Here we have 18 films with (001) faces that contain niobium, and for each one the table lists the work function, surface energy and density of states near the Fermi level, all calculated with PBE in GPAW 26.7.0.

\begin{tabular}{lrrrrr}
\hline
crystal & crystal structure & film & work function (eV) & surface energy (J/m²) & DOS within 0.2 eV of the Fermi level (states/eV per atom) \\
\hline
NbW(001) & P2\_1/m & 5.3 Å & 3.8 & 2.71 & 1.11 \\
NbW2(001) & I4/mmm & 9.7 Å & 4.1 & 4.35 & 1.61 \\
NbW2Si6(001) & C2/m & 18.1 Å & 4.2 & 2.51 & 0.38 \\
Nb4AlTe8(001) & F-43m & 16.9 Å & 4.8 & 0.25 & 0.53 \\
NbV2Si6(001) & C222 & 12.9 Å & 4.2 & 2.18 & 0.66 \\
NbPS(001) & Immm & 6.0 Å & 5.1 & 1.32 & 0.48 \\
NbIrGe(001) & Pnma & 3.7 Å & 4.2 & 1.94 & 0.79 \\
Ta2NbC3(001) & I4/mmm & 20.2 Å & 3.8 & 1.42 & 0.31 \\
Ta2NbGe6(001) & C222 & 20.5 Å & 4.4 & 1.73 & 0.57 \\
Ta2NbSi6(001) & C222 & 19.8 Å & 4.2 & 2.39 & 0.59 \\
NbC(001) & rock salt & 11.2 Å & 3.7 & 1.44 & 0.37 \\
Nb(001) & bcc & 6.6 Å & 3.6 & 2.59 & 1.83 \\
Nb3CN2(001) & Immm & 9.5 Å & 3.4 & 1.78 & 0.48 \\
TaNb2C3(001) & I4/mmm & 20.2 Å & 3.6 & 1.47 & 0.33 \\
Ti2NbN3(001) & Immm & 13.7 Å & 3.4 & 2.42 & 0.42 \\
TaNbW2(001) & C2/c & 6.9 Å & 4.7 & 2.85 & 1.00 \\
NbWMo(001) & Cmcm & 4.6 Å & 4.4 & 2.71 & 1.14 \\
Nb4N5(001) & I4/m & 4.3 Å & 3.2 & 1.16 & 0.24 \\
\hline
\end{tabular}

Of all the crystals here, NbW2(001) gives the highest surface energy, 4.35 J/m², and Nb4AlTe8(001) the lowest surface energy, 0.25 J/m². Most of the time, the crystal with the higher surface energy is also the one with the higher density of states near the Fermi level. One exception is NbW2Si6(001) against Ta2NbGe6(001): NbW2Si6(001) has the higher surface energy (2.51 J/m² against 1.73 J/m²), yet its density of states near the Fermi level is lower, 0.38 states/eV per atom against 0.57 states/eV per atom. If you put TaNb2C3(001) next to Nb4AlTe8(001), you see the tendency fail again. The surface energy of TaNb2C3(001) is higher (1.47 J/m² against 0.25 J/m²), but its density of states near the Fermi level (0.33 states/eV per atom) is lower than that of Nb4AlTe8(001) (0.53 states/eV per atom). Averaging the surface energy over the 5 crystals that contain tungsten gives 3.03 J/m². Over the others it gives 1.70 J/m².